For this exercise, 11 crystals that contain sodium were calculated with MACE-MPA-0 in MACE 0.3.16, and the table gives their volume per atom and formation energy.

<table>
<tr><th>crystal</th><th>structure</th><th>volume per atom (Å³)</th><th>formation energy (eV/atom)</th></tr>
<tr><td>NaBO2</td><td>Amm2</td><td>11.534</td><td>−2.19</td></tr>
<tr><td>NaTi2BiO6</td><td>R3</td><td>12.115</td><td>−2.58</td></tr>
<tr><td>NaTaO3</td><td>R-3</td><td>13.407</td><td>−2.80</td></tr>
<tr><td>NaLaZr2O6</td><td>Pmma</td><td>13.930</td><td>−3.30</td></tr>
<tr><td>BaNaPdH3</td><td>P6_3/mmc</td><td>16.389</td><td>−0.45</td></tr>
<tr><td>Na4SnO3</td><td>Cc</td><td>17.350</td><td>−1.51</td></tr>
<tr><td>CsRb6Na5O12</td><td>Pmm2</td><td>19.858</td><td>−1.09</td></tr>
<tr><td>Na3P</td><td>P6_3/mmc</td><td>23.471</td><td>−0.35</td></tr>
<tr><td>Na2S</td><td>antifluorite</td><td>23.740</td><td>−1.09</td></tr>
<tr><td>NaAlTe2</td><td>I4/mcm</td><td>29.605</td><td>−0.71</td></tr>
<tr><td>NaTlI2</td><td>P4/mmm</td><td>36.721</td><td>−1.00</td></tr>
</table>

- As a rule, the volume per atom and the formation energy rise together here, although the rule need not hold for every pair.
- Check Na2S and BaNaPdH3 for yourself. Na2S has the larger volume per atom (23.740 Å³, against 16.389 Å³ for BaNaPdH3), yet its formation energy (−1.09 eV/atom) is lower than that of BaNaPdH3 (−0.45 eV/atom).
- The highest formation energy in the table is that of Na3P, at −0.35 eV/atom. At the other end stands NaLaZr2O6, with −3.30 eV/atom.